The table below gives the Young's modulus, minimum optical phonon frequency and bulk modulus for 15 crystals of space group C2/m. All numbers come from rigid-ion Morse calculations run in LAMMPS 22 Jul 2025.

```
crystal    Young's modulus (GPa)  min. optical phonon at Γ (cm⁻¹)  bulk modulus (GPa)
Ba4ZrSnO8                  133.1                             82.4                 106
Li2TiCoO4                  117.9                            158.5                 121
Li2ZnGeO4                  177.0                            176.7                 146
Mg4ZrTiO8                  166.2                            154.6                 146
Mg4SiSnO8                  168.7                             55.2                 147
Sr2ZrSnO6                  196.8                             45.6                 156
Mg6ZnO7                    256.2                            142.6                 171
Mg4NiO5                    259.2                            174.8                 173
MgNiO2                     270.0                            153.8                 180
ZnSiO3                     219.7                           −204.5                 186
LiAlCo2O4                  249.8                            131.3                 186
Al4SnO8                    224.9                            153.5                 187
Al4GeO8                    252.1                            175.7                 201
Al4SiO8                    258.1                            −90.4                 203
Ti2SiGeO8                  354.6                            167.1                 260
```

Knowing the Young's modulus of a crystal in this table does not help much to guess its minimum optical phonon frequency. The minimum optical phonon frequency ranges from −204.5 cm⁻¹ for ZnSiO3 to 176.7 cm⁻¹ for Li2ZnGeO4.

The phonon frequencies are collected in the table. A frequency below zero in the table is really an imaginary frequency. It tells us that this form of the structure is not stable.